For 6 crystals of space group P2_1/m, volume per atom, minimum optical phonon frequency, lattice parameter b and maximum zone-centre phonon frequency without LO shift as calculated with PET-MAD-S 1.6+D3(BJ) using UPET 0.3.1.

```
crystal    volume per atom (Å³)  min. optical phonon at Γ (cm⁻¹)  b (Å)  max. phonon at Γ, no LO shift (cm⁻¹)
Sb2SeSI2                   31.0                            27.65   4.12                                   316
W2TeSe3                    22.0                            18.80   3.35                                   296
Mo2TeSe2S                  21.4                            16.12   3.32                                   388
HfTiN2Cl2                  18.0                            77.43   3.37                                   746
NaHS                       16.4                            81.22   4.35                                  2620
V2O5                       11.2                            97.21   3.54                                  1057
```

On the whole, the higher the minimum optical phonon frequency, the smaller the volume per atom. Sb2SeSI2 and Mo2TeSe2S go against this. Sb2SeSI2 has the higher minimum optical phonon frequency (27.65 cm⁻¹ against 16.12 cm⁻¹) but a larger volume per atom (31.0 Å³ against 21.4 Å³). Crystals that contain selenium (3 of them) average 20.86 cm⁻¹ in minimum optical phonon frequency, against 85.29 cm⁻¹ for the others.